We calculated the basal-plane phonon-limited resistivity at 300 K and c-axis Drude plasma energy for 21 crystals of space group P4/nmm with r2SCAN in the unnamed plane-wave code. The results are given in the table.

| crystal | basal-plane phonon-limited resistivity at 300 K (μΩ cm) | c-axis Drude plasma energy (eV) |
|---|---|---|
| PdRu | 7.9 | 5.2 |
| TaSiAs | 42.1 | 3.1 |
| RhRu | 8.2 | 8.2 |
| ScHfSb | 34.1 | 2.1 |
| TaSiP | 39.1 | 2.6 |
| ScHfSn | 29.6 | 1.6 |
| IrRu | 7.6 | 9.0 |
| ScTiSi | 35.1 | 1.8 |
| ZrTiSi | 30.8 | 2.6 |
| NiIrGe | 75.3 | 3.9 |
| TiCu | 16.5 | 3.6 |
| PtRu | 7.8 | 5.9 |
| TiVSi | 24.4 | 2.8 |
| ScHfAl | 58.8 | 2.2 |
| V2Pd | 19.4 | 2.8 |
| TaSiSb | 25.5 | 2.4 |
| ZrAg | 15.4 | 4.2 |
| ZrTiGe | 44.3 | 2.9 |
| BaMgGa | 35.4 | 0.9 |
| TaMo | 5.8 | 7.1 |
| NiRu | 9.9 | 6.2 |

The highest basal-plane phonon-limited resistivity at 300 K in the table belonged to NiIrGe, at 75.3 μΩ cm, while TaMo had the lowest basal-plane phonon-limited resistivity at 300 K, at 5.8 μΩ cm. Crystals with a higher basal-plane phonon-limited resistivity at 300 K mostly had a lower c-axis Drude plasma energy, though the tendency was not strict. Comparing NiIrGe with ScHfSn gave a counterexample. The basal-plane phonon-limited resistivity at 300 K of NiIrGe, 75.3 μΩ cm, was higher than that of ScHfSn, 29.6 μΩ cm, whereas its c-axis Drude plasma energy, 3.9 eV, was higher than the 1.6 eV found for ScHfSn.